Net spin moment per atom and bulk modulus in a set of crystals with the Heusler structure that contain tin

This table reports calculated net spin moment per atom and bulk modulus for 10 crystals with the Heusler structure that contain tin. The calculations were made with PBEsol in VASP.

| crystal | net moment per atom (μB) | bulk modulus (GPa) |
|---|---|---|
| FeOs2Sn | 1.0 | 247.3 |
| FeRu2Sn | 1.0 | 224.6 |
| MnRu2Sn | 0.8 | 223.5 |
| CoRu2Sn | 0.7 | 217.4 |
| VCo2Sn | 0.7 | 197.0 |
| AlFe2Sn | 0.1 | 187.8 |
| TiCo2Sn | 0.5 | 185.3 |
| ZrCo2Sn | 0.5 | 173.3 |
| MnNi2Sn | 1.0 | 161.6 |
| MnPd2Sn | 1.0 | 153.2 |

FeOs2Sn has the highest bulk modulus in the table, at 247.3 GPa, while MnPd2Sn has the lowest, at 153.2 GPa. Sorting the crystals by net spin moment per atom does not bring their bulk moduli into any recognizable pattern. Averaged over the 3 crystals that contain ruthenium, the bulk modulus is 221.8 GPa. For the rest of the table, the mean is 186.5 GPa.